For 15 crystals of space group R-3m, the volume per atom and Fermi velocity were calculated with PBE in VASP and are given in the table. The formula alone determines the mean atomic mass given in the table.

\begin{tabular}{lrrr}
\hline
crystal & mean atomic mass (u) & volume per atom (Å³) & mean Fermi velocity (×10⁵ m/s) \\
\hline
AlInBi2 & 140 & 29.27 & 8.136 \\
TaNb & 137 & 18.74 & 4.668 \\
Cd2AsI & 107 & 27.84 & 5.745 \\
In2SbP & 96 & 25.06 & 7.844 \\
In2TeC & 92 & 20.94 & 7.873 \\
CoRu & 80 & 12.39 & 4.070 \\
Ni3Sn & 74 & 14.31 & 1.856 \\
Cu3Rh & 73 & 12.68 & 4.116 \\
TaVB2 & 63 & 11.03 & 4.540 \\
HfTiB2 & 62 & 12.88 & 5.086 \\
NbAl & 60 & 17.37 & 4.711 \\
EuMnO2 & 60 & 13.57 & 1.343 \\
CrFe3 & 55 & 10.94 & 2.991 \\
AlInP2 & 51 & 18.73 & 5.619 \\
LiNiO2 & 24 & 8.58 & 1.599 \\
\hline
\end{tabular}

The largest volume per atom in the table belongs to AlInBi2 (29.27 Å³), the smallest to LiNiO2 (8.58 Å³). As a rule, a larger volume per atom goes with a higher Fermi velocity, though not in every case.

Ni3Sn and TaVB2 do not fit. The volume per atom is larger for Ni3Sn (14.31 Å³ against 11.03 Å³), while the Fermi velocity of Ni3Sn is lower (1.856 ×10⁵ m/s against 4.540 ×10⁵ m/s). The 4 crystals that contain indium have a mean volume per atom of 23.50 Å³, the others one of 14.58 Å³.